For 13 crystals of four elements we have calculated the volume per atom and density with PBE, using VASP 6.6.1, and the results are collected in the following table. We should add that the mean atomic mass does not come from the calculations, since it is fixed by the chemical formula alone.

```
crystal,mean atomic mass (u),volume per atom (Å³),density (g/cm³)
In4BiSbP2 (Pmm2),106,31.927,5.539
AlGaCu2Te4 (I-4),92,28.219,5.400
Al2In2As3P (R3m),67,25.654,4.364
HgSnPN (P3m1),91,21.897,6.906
Mg2Cd2SeS3 (Cmmm),56,20.202,4.609
Y2Al2SiGe (C2/m),55,20.090,4.580
Ti4Al2BiSb (Pmm2),72,18.422,6.492
Al5As2PN2 (R3m),34,17.378,3.285
Li4GaBSb2 (R-3m),44,17.268,4.229
Sr2HfRuO6 (C2/m),55,13.142,6.959
Al2In3BN6 (Cm),41,12.327,5.537
TiAlBi2O6 (Fm-3m),59,11.704,8.354
Sc2GaInN4 (C2),41,11.535,5.947
```

- In the table, In4BiSbP2 has the largest volume per atom and Sc2GaInN4 the smallest, with values of 31.927 Å³ and 11.535 Å³ respectively.
- On the whole, crystals with a higher mean atomic mass also tend to have a larger volume per atom, although the trend is not without exceptions.
- Looking closely, TiAlBi2O6 and Al5As2PN2 do not fit the pattern. The mean atomic mass is 59 u for TiAlBi2O6 and 34 u for Al5As2PN2, while the volume per atom is 11.704 Å³ for TiAlBi2O6 and 17.378 Å³ for Al5As2PN2, so the volume per atom of TiAlBi2O6 is smaller.
- Among the crystals, 4 contain phosphorus. Their volume per atom averages 24.214 Å³, and that of the others averages 16.990 Å³.

The volumes obtained with PBE generally lie slightly above the measured values, and the densities therefore slightly below.